### Calculated work function, density of states near the Fermi level and surface energy for films with (010) faces that contain silicon

The table lists the work function, density of states near the Fermi level and surface energy of 10 films with (010) faces that contain silicon, calculated with r2SCAN in the unnamed code.

```
crystal	crystal structure	film	work function (eV)	DOS within 0.2 eV of the Fermi level (states/eV per atom)	surface energy (J/m²)
ScNbSi2(010)	Pmc2_1	5.2 Å	3.988	0.819	2.04
ZrTiSi4(010)	Amm2	5.4 Å	4.432	0.747	2.12
TiPtSi2(010)	Pmc2_1	4.7 Å	4.794	0.636	1.27
TiSi(010)	Cmmm	12.6 Å	3.574	0.631	1.20
TiNbSiGe(010)	Cm	5.4 Å	4.181	0.597	1.36
WSiGe(010)	Pmmn	12.1 Å	4.561	0.501	2.08
NiPdSiGe(010)	Pmn2_1	5.7 Å	4.804	0.487	1.41
Sc2Pt3Si2(010)	Pbam	8.7 Å	3.752	0.455	1.95
NiPdSi2(010)	Pmc2_1	11.9 Å	4.288	0.432	1.90
Pd5PtSi3(010)	Amm2	16.7 Å	4.671	0.207	1.55
```

Of the crystals in the table, ZrTiSi4(010) has the highest surface energy, at 2.12 J/m², and TiSi(010) has the lowest surface energy, at 1.20 J/m². Sorting by density of states near the Fermi level does not produce any recognizable order in the surface energy. The 4 crystals that contain titanium have a mean surface energy of 1.49 J/m², against 1.82 J/m² for the others.